The table below lists the distance to the site's neighbours, maximum gap near the Fermi level and change in volume per atom of 11 gallium-doped crystals, calculated with r2SCAN+rVV10 in the unnamed plane-wave code.

| crystal | crystal structure | defect | mean distance to neighbours (Å) | max. gap near the Fermi level (eV) | change in volume (%) |
|---|---|---|---|---|---|
| In2O3 | R-3c | Ga-doped, cell of 30 atoms | 2.0419 | 1.87 | -2.169 |
| BaSnO3 | cubic perovskite | Ga-doped, cell of 40 atoms | 2.0296 | 1.82 | -0.896 |
| InS | Pnnm | Ga-doped, cell of 32 atoms | 2.4436 | 1.50 | -0.707 |
| ZrPtSn | half-Heusler | Ga-doped, cell of 48 atoms | 2.7120 | 1.14 | -0.408 |
| ZnCu2GeS4 | I-42m | Ga-doped, cell of 40 atoms | 2.2788 | 0.88 | 0.036 |
| La2MgGeO6 | R-3 | Ga-doped, cell of 70 atoms | 1.9572 | 4.88 | 0.443 |
| ZnAl2O4 | spinel | Ga-doped, cell of 56 atoms | 1.9743 | 4.64 | 0.580 |
| CaTiGeO5 | C2/c | Ga-doped, cell of 32 atoms | 1.8296 | 2.96 | 1.158 |
| Mg3BN3 | P6_3/mmc | Ga-doped, cell of 56 atoms | 1.7315 | 1.56 | 1.529 |
| WMoSe4 | P-6m2 | Ga-doped, cell of 24 atoms | 2.5695 | 0.59 | 2.055 |
| BeCd3Se2S2 | Cmm2 | Ga-doped, cell of 32 atoms | 2.4166 | 1.51 | 2.903 |

Ordering the crystals by maximum gap near the Fermi level shows that the distance to the site's neighbours mostly runs the other way. Those with a larger maximum gap near the Fermi level usually have a smaller distance to the site's neighbours. A counterexample is provided by Ga-doped ZnAl2O4 and Ga-doped Mg3BN3. The former has the larger maximum gap near the Fermi level, 4.64 eV as opposed to 1.56 eV, but the larger distance to the site's neighbours, 1.9743 Å as opposed to 1.7315 Å.

The comparison between Ga-doped InS and Ga-doped ZnCu2GeS4 yields an additional exception, since Ga-doped InS combines the larger maximum gap near the Fermi level (1.50 eV versus 0.88 eV) with a distance to the site's neighbours that is larger than that of Ga-doped ZnCu2GeS4 (2.4436 Å versus 2.2788 Å). The crystals Ga-doped La2MgGeO6 and Ga-doped WMoSe4 mark the two ends of the range in maximum gap near the Fermi level, with 4.88 eV and 0.59 eV, respectively. The 5 crystals that contain oxygen have a mean maximum gap near the Fermi level of 3.23 eV, compared with 1.20 eV for the remaining ones.